Maximum zone-centre phonon frequency without LO shift, formation energy and mean nearest-neighbour distance of crystals of four elements

For 13 crystals of four elements, the table gives the maximum zone-centre phonon frequency without LO shift, formation energy and mean nearest-neighbour distance. These are calculated values, obtained with PET-OMat-S in UPET.

| crystal | max. phonon at Γ, no LO shift (cm⁻¹) | formation energy (eV/atom) | mean nearest-neighbour distance (Å) |
|---|---|---|---|
| AlIn2B3N6 (P31m) | 1087.1 | -0.22 | 1.6923 |
| Si5SnPbC5 (Cm) | 737.1 | 0.49 | 2.0013 |
| Mn3Ga2Co3N2 (Pmmm) | 687.5 | -0.27 | 2.0282 |
| TaRuCN (P3m1) | 620.1 | -0.09 | 2.1217 |
| SnSeSN2 (I-4m2) | 602.5 | 0.71 | 2.1288 |
| Zn2Be2SeS3 (P3m1) | 587.2 | -0.83 | 2.2098 |
| ZrHf4C2N3 (Imm2) | 594.6 | -1.54 | 2.2726 |
| In2Cu2Te3S (C2) | 264.4 | -0.32 | 2.4877 |
| In2AgAuS4 (I-4) | 293.8 | -0.37 | 2.5242 |
| Mg3HgSe2S2 (Cmm2) | 317.8 | -1.03 | 2.5260 |
| Al2GaIn5Se8 (C2) | 351.8 | -0.56 | 2.6356 |
| PtIrWMo (Pmm2) | 201.5 | -0.31 | 2.7467 |
| CsSnI2Cl (Pmmm) | 106.3 | -1.22 | 3.2374 |

Crystals with a larger mean nearest-neighbour distance mostly have a lower formation energy. PtIrWMo and ZrHf4C2N3 go against this. Although PtIrWMo has the larger mean nearest-neighbour distance of the two (2.7467 Å and 2.2726 Å), its formation energy of -0.31 eV/atom is higher than the -1.54 eV/atom of ZrHf4C2N3. The formation energy ranges from -1.54 eV/atom for ZrHf4C2N3 up to 0.71 eV/atom for SnSeSN2.